### Computed surface energy and work function for films that contain strontium

This table covers 10 films that contain strontium. It shows the surface energy and work function of each. The values were computed with PBEsol, using VASP 6.6.1.

| crystal | crystal structure | film | surface energy (J/m²) | work function (eV) |
|---|---|---|---|---|
| SrNi2Ge2(101) | I4/mmm | 11.5 Å | 1.19 | 4.409 |
| SrPdAs(11-20) | P6_3/mmc | 8.5 Å | 1.07 | 3.776 |
| SrLaPd4As4(010) | C2/m | 4.3 Å | 0.95 | 4.085 |
| SrAs(10-10) | P-62m | 21.4 Å | 0.88 | 2.693 |
| BaSrSi4(100) | I-4m2 | 9.0 Å | 0.83 | 3.005 |
| Sr4Sb2O(100) | I4/mmm | 12.3 Å | 0.82 | 2.979 |
| Sr4As2O(100) | I4/mmm | 12.0 Å | 0.81 | 2.835 |
| Sr2CuO3(001) | Immm | 12.5 Å | 0.64 | 2.195 |
| SrIn3(0001) | P6_3/mmc | 10.0 Å | 0.63 | 3.179 |
| BaSr(010) | Cmmm | 10.1 Å | 0.39 | 2.576 |

The surface energy mostly grows with the work function. A few crystals may break this pattern. An exception: SrIn3(0001) has a work function of 3.179 eV, above the 2.693 eV of SrAs(10-10). Its surface energy, 0.63 J/m², is lower than the 0.88 J/m² of SrAs(10-10). Split the table by whether the crystals contain oxygen. The 3 that do have a mean work function of 2.670 eV. The rest have 3.389 eV.